# Table of change in volume per atom and distance to the site's neighbours for point defects in crystals that contain selenium

This table contains 13 point defects in crystals that contain selenium together with their change in volume per atom and distance to the site's neighbours, each calculated with PBE as implemented in the unnamed plane-wave code.

```
crystal,crystal structure,defect,change in volume (%),mean distance to neighbours (Å)
Zn3Be2Te3Se2,R3m,"Sb-doped, cell of 30 atoms",-0.469,2.572
Zn4Hg4SeS7,P3m1,4.76% Bi,1.735,2.782
Pb4Te2SeS,Fmmm,12.5% Cl,0.578,3.289
SnSe2,I-42d,"P-doped, cell of 30 atoms",-1.782,2.549
AlAgSeS,R3m,"7.69% Zn, +3% biaxial strain in the (0001) plane",0.139,2.243
SnPb2Se3,P-3m1,"Au-doped, cell of 24 atoms",-2.986,2.921
Cu2Se,Cmcm,12.5% As,-0.301,2.352
Ge3PbTe2SeS,Pm,"As-doped, cell of 32 atoms",-0.516,2.916
Cd5Se4S,Imm2,25% Br,6.224,2.939
GaAgSe2,I-42d,"Sb-doped, cell of 40 atoms",0.965,2.669
Sn4PbTe4Se,Fmm2,"Bi-doped, cell of 30 atoms",-0.567,3.195
Pb4SeS3,Cmmm,"6.25% Al, +1.5% biaxial strain in the (001) plane",-0.955,2.646
PbSe,rock salt,"As-doped, cell of 32 atoms",-0.751,3.037
```

- Among the listed crystals, the change in volume per atom is largest for Cd5Se4S with 25% Br (6.224 %) and smallest for Au-doped SnPb2Se3 (-2.986 %).
- In this set of crystals, the distance to the site's neighbours does not follow the change in volume per atom in any clear way.
- Grouping the table by whether the crystals contain tin gives a mean change in volume per atom of -1.778 % for those 3 crystals and 0.665 % for the others.